The table below lists the change in volume per atom and distance to the site's neighbours of 10 point defects in crystals that contain germanium, all calculated with PBEsol in GPAW.

```
crystal     crystal structure                                             defect  change in volume (%)  mean distance to neighbours (Å)
Ge2SnTe2Se               P3m1                                            12.5% B                  -0.6                             2.97
VGe3                    Pm-3n                                           12.5% Hf                   2.0                             2.92
TiWGe2                   Pmm2                                           12.5% Ga                   0.0                             2.80
CuAg5Ge2                 Pmm2                                             25% Zn                  -1.4                             2.79
Ti3MoSi3Ge               Pmm2  8.33% Ga, −2.4% biaxial strain in the (001) plane                   0.5                             2.76
Si3Ge2SnC2               Pmm2      25% Bi, +3% biaxial strain in the (001) plane                   4.2                             2.71
BaGe5                    Imma                                           3.33% As                   0.3                             2.66
SiGe                   P6_3mc                         In-doped, cell of 32 atoms                   1.7                             2.53
Si7Ge3                   Imm2                                           7.14% As                   0.5                             2.47
Si3Ge5                   P3m1                                              20% P                  -3.1                             2.33
```

The change in volume per atom ranges from -3.1 % for Si3Ge5 with 20% P up to 4.2 % for Si3Ge2SnC2 with 25% Bi. In this table, the change in volume per atom and the distance to the site's neighbours show no clear relation.